The table below gives the density and lattice parameter a for 16 crystals of the WC type, all of them calculated with PBE+rVV10L in VASP 6.6.1.

| crystal | density (g/cm³) | a (Å) |
|---|---|---|
| LiRh | 6.9 | 2.653 |
| AuPt | 19.7 | 2.809 |
| VC | 5.6 | 2.833 |
| MoN | 9.0 | 2.865 |
| MoC | 8.7 | 2.909 |
| WC | 15.5 | 2.914 |
| NbN | 8.2 | 2.952 |
| NbC | 7.5 | 3.048 |
| InNi | 8.8 | 3.089 |
| InCu | 8.2 | 3.161 |
| InAg | 8.9 | 3.211 |
| MoP | 7.3 | 3.229 |
| WP | 12.3 | 3.232 |
| TaP | 11.1 | 3.309 |
| NbP | 6.5 | 3.315 |
| InAu | 11.3 | 3.873 |

In this set, the lattice parameter a is largest for InAu and smallest for LiRh, at 3.873 Å and 2.653 Å respectively. In this table I find no clear relation between the lattice parameter a and the density. I find a clear difference in density between MoC and WC, 8.7 g/cm³ against 15.5 g/cm³, even though their lattice parameters a are close at 2.909 Å and 2.914 Å.